### Crystals that contain cadmium, calculated elastic constant C44, Young's modulus and formation energy

UPET 0.3.1 calculations with PET-OMAD-S gave the elastic constant C44, Young's modulus and formation energy of the 20 crystals that contain cadmium set out in the table.

| crystal | C44 (GPa) | Young's modulus (GPa) | formation energy (eV/atom) |
|---|---|---|---|
| KCdBi (P4/nmm) | 9.5 | 29.1 | -0.33 |
| Cd5Te4Se (R3m) | 11.9 | 37.2 | -0.41 |
| CdSnSb2 (R3m) | 13.6 | 37.6 | 0.04 |
| ZnCd4HgTe4Se2 (P3m1) | 12.2 | 39.1 | -0.37 |
| Cd5Te2Se2S (R3m) | 12.8 | 40.4 | -0.48 |
| Zn2CdHgTe4 (R3m) | 15.0 | 43.9 | -0.31 |
| Mg4CdS5 (I-4m2) | 25.3 | 46.8 | -1.26 |
| Li2Cd4AuPt (R3m) | 19.4 | 50.0 | -0.31 |
| Zn2Cd4TeS5 (P3m1) | 15.6 | 50.8 | -0.61 |
| Mg2CdPt (P6_3/mmc) | 17.8 | 54.3 | -0.45 |
| Zn3CdSe3S (R3m) | 21.5 | 65.4 | -0.66 |
| Be3Cd3Se2S4 (P3m1) | 20.6 | 66.0 | -0.67 |
| Zn4CdSe4S (R3m) | 22.0 | 66.5 | -0.66 |
| Mg2CdSbCl3 (P4/mmm) | 23.2 | 67.3 | -1.03 |
| MgCdTeSe (P4/mmm) | 23.1 | 74.9 | -0.66 |
| Be3CdSe3S (R3m) | 30.8 | 89.5 | -0.72 |
| La2CdPtGe2 (P-6m2) | 36.5 | 93.8 | -0.88 |
| Hf2Cd (I4/mmm) | 59.9 | 104.7 | -0.11 |
| CdGeN2 (P3m1) | 41.8 | 132.8 | 0.20 |
| LiCdPt6 (P4/mmm) | 94.7 | 195.8 | -0.28 |

- For Young's modulus, the extremes are LiCdPt6 at 195.8 GPa and KCdBi at 29.1 GPa, the former being the highest and the latter the lowest in the set.
- Elastic constant C44 and Young's modulus broadly go together here: a higher elastic constant C44 usually comes with a higher Young's modulus.
- Compare Mg4CdS5 and Be3Cd3Se2S4. Although Mg4CdS5 has the higher elastic constant C44 (25.3 GPa, with 20.6 GPa for Be3Cd3Se2S4), its Young's modulus is lower, at 46.8 GPa against 66.0 GPa.
- Splitting the table, the 4 crystals that contain platinum average 98.5 GPa in Young's modulus, and the rest average 62.0 GPa.